Computed density and volume per atom, crystals of three elements

For 10 crystals of three elements, the density and volume per atom below were calculated with MACE-MPA-0 in MACE 0.3.16. The formula alone fixes the mean atomic mass, so it is not a result of the calculations.

```
crystal    structure  density (g/cm³)  mean atomic mass (u)  volume per atom (Å³)
PtBiTe         P2_13           11.361                177.22                 25.90
Sc2Pt3Si2       Pbam           10.678                104.47                 16.25
V2RuMo       Heusler            8.816                 74.73                 14.07
HfGa5Co       P4/mmm            8.681                 83.72                 16.02
Cd3SiO5       P4/nmm            6.102                 49.48                 13.47
ZnSiN2          R-3m            5.661                 30.37                  8.91
LaMnSi2         Cmcm            5.449                 62.50                 19.05
InAlN2        Pmc2_1            5.411                 42.45                 13.03
Zn2CdS3        I-4m2            4.255                 56.56                 22.07
Al4AsN3        P-43m            3.614                 28.11                 12.92
```

Of these, PtBiTe has the highest density (11.361 g/cm³) and Al4AsN3 the lowest density (3.614 g/cm³). As a tendency, the mean atomic mass is higher where the density is higher. ZnSiN2 breaks this tendency: its density is higher than that of Zn2CdS3 (5.661 g/cm³ against 4.255 g/cm³), yet its mean atomic mass is lower (30.37 u against 56.56 u). The lower density of Zn2CdS3 comes from the room its atoms take up: volume per atom 22.07 Å³, compared with 8.91 Å³ for ZnSiN2. This outweighs their greater mass. For the 3 crystals that contain nitrogen, the mean density is 4.895 g/cm³. For the rest it is 7.906 g/cm³.